Calculated ionisation energy and band gap for films with (001) faces

Calculated values of the ionisation energy and band gap for 9 films with (001) faces are collected in the table. The calculations used PBE in ABINIT.

| crystal | crystal structure | film | ionisation energy (eV) | band gap (eV) |
|---|---|---|---|---|
| RbF(001) | rock salt | 8.6 Å | 5.681 | 4.798 |
| AgBr(001) | rock salt | 5.8 Å | 5.754 | 1.294 |
| HfSi2O6(001) | – | 8 Å, Hf at the surface | 2.545 | 1.015 |
| SiO2(001) | – | 8 Å, Si at the surface | 6.829 | 2.439 |
| MgO(001) | rock salt | 17.0 Å | 5.251 | 3.652 |
| TiGe2O6(001) | C2 | 17.6 Å | 8.136 | 3.920 |
| Si(001) | diamond | 8.2 Å, H-capped | 5.157 | 1.502 |
| Hg(001) | bcc | 9.4 Å | 5.142 | 0.944 |
| ScN(001) | rock salt | 4.5 Å | 3.355 | 0.525 |

On the whole, the ionisation energy is higher where the band gap is larger. Against this tendency, RbF(001) has a larger band gap than SiO2(001) (4.798 eV against 2.439 eV) and still a lower ionisation energy (5.681 eV against 6.829 eV). For the ionisation energy, the extremes are TiGe2O6(001) at 8.136 eV and HfSi2O6(001) at 2.545 eV.